### Values of density of states near the Fermi level, mean nearest-neighbour distance and Fermi velocity for crystals with the Heusler structure

Below are 9 crystals with the Heusler structure with their density of states near the Fermi level, mean nearest-neighbour distance and Fermi velocity. The values come from calculations with PW91, run in VASP 6.6.1.

| crystal | DOS within 0.2 eV of the Fermi level (states/eV per atom) | mean nearest-neighbour distance (Å) | mean Fermi velocity (×10⁵ m/s) |
|---|---|---|---|
| RbTl2Bi | 0.181 | 3.5917 | 5.6 |
| LiMg2Ag | 0.344 | 2.8904 | 10.4 |
| LiGa2Rh | 0.420 | 2.6358 | 7.7 |
| LiGa2Ir | 0.420 | 2.6437 | 7.6 |
| LiGa2Ru | 0.428 | 2.6296 | 7.0 |
| VMn2Si | 0.718 | 2.4533 | 2.4 |
| VFe2Si | 0.975 | 2.4363 | 1.5 |
| VCo2Si | 1.068 | 2.4559 | 1.8 |
| VCo2Sn | 1.083 | 2.6077 | 1.5 |

In general, the larger the mean nearest-neighbour distance, the lower the density of states near the Fermi level. Compare VCo2Sn and VMn2Si. The mean nearest-neighbour distance is larger for VCo2Sn (2.6077 Å) than for VMn2Si (2.4533 Å). The density of states near the Fermi level is higher for VCo2Sn (1.083 states/eV per atom) than for VMn2Si (0.718 states/eV per atom).